For 15 crystals that contain copper, we calculated the densities of states near the Fermi level. The calculations used vdW-DF-cx and were carried out in SIESTA 5.4.2. These calculations start from structures relaxed with r2SCAN. Unlike the other columns, the mean atomic mass is not a calculated value. It is read off the formula.

```json
[
  {"crystal": "CaCuP", "structure": "P6_3/mmc", "DOS within 0.2 eV of the Fermi level (states/eV per atom)": 0.14, "mean atomic mass (u)": 44.87},
  {"crystal": "MgCu4Sn", "structure": "F-43m", "DOS within 0.2 eV of the Fermi level (states/eV per atom)": 0.14, "mean atomic mass (u)": 66.20},
  {"crystal": "LuCuO3", "structure": "cubic perovskite", "DOS within 0.2 eV of the Fermi level (states/eV per atom)": 0.20, "mean atomic mass (u)": 57.30},
  {"crystal": "YCuO3", "structure": "cubic perovskite", "DOS within 0.2 eV of the Fermi level (states/eV per atom)": 0.20, "mean atomic mass (u)": 40.09},
  {"crystal": "LaCuO3", "structure": "cubic perovskite", "DOS within 0.2 eV of the Fermi level (states/eV per atom)": 0.23, "mean atomic mass (u)": 50.09},
  {"crystal": "Cu2Sb", "structure": "P4/nmm", "DOS within 0.2 eV of the Fermi level (states/eV per atom)": 0.29, "mean atomic mass (u)": 82.95},
  {"crystal": "InCu3Ag2Sn2", "structure": "Pm", "DOS within 0.2 eV of the Fermi level (states/eV per atom)": 0.34, "mean atomic mass (u)": 94.83},
  {"crystal": "Al5Cu", "structure": "Pmmm", "DOS within 0.2 eV of the Fermi level (states/eV per atom)": 0.34, "mean atomic mass (u)": 33.08},
  {"crystal": "Al3CoNiCu", "structure": "Amm2", "DOS within 0.2 eV of the Fermi level (states/eV per atom)": 0.43, "mean atomic mass (u)": 43.69},
  {"crystal": "AlCu2Mo3", "structure": "P4/mmm", "DOS within 0.2 eV of the Fermi level (states/eV per atom)": 0.57, "mean atomic mass (u)": 73.65},
  {"crystal": "NiCu2", "structure": "Immm", "DOS within 0.2 eV of the Fermi level (states/eV per atom)": 0.59, "mean atomic mass (u)": 61.93},
  {"crystal": "Nb3AlCu2", "structure": "P4/mmm", "DOS within 0.2 eV of the Fermi level (states/eV per atom)": 0.66, "mean atomic mass (u)": 72.13},
  {"crystal": "Sc3AlCu2", "structure": "P4/mmm", "DOS within 0.2 eV of the Fermi level (states/eV per atom)": 0.66, "mean atomic mass (u)": 48.16},
  {"crystal": "CuS", "structure": "R3m", "DOS within 0.2 eV of the Fermi level (states/eV per atom)": 0.78, "mean atomic mass (u)": 47.80},
  {"crystal": "Ti3AlCu2", "structure": "P4/mmm", "DOS within 0.2 eV of the Fermi level (states/eV per atom)": 1.03, "mean atomic mass (u)": 49.61}
]
```

There is no clear link between the mean atomic mass and the density of states near the Fermi level in these crystals. LaCuO3 and Ti3AlCu2 have nearly the same mean atomic mass, 50.09 u and 49.61 u. Their density of states near the Fermi level differs clearly, 0.23 states/eV per atom against 1.03 states/eV per atom. On average, the density of states near the Fermi level is 0.61 states/eV per atom for the 6 crystals that contain aluminium. For the rest, it is 0.32 states/eV per atom.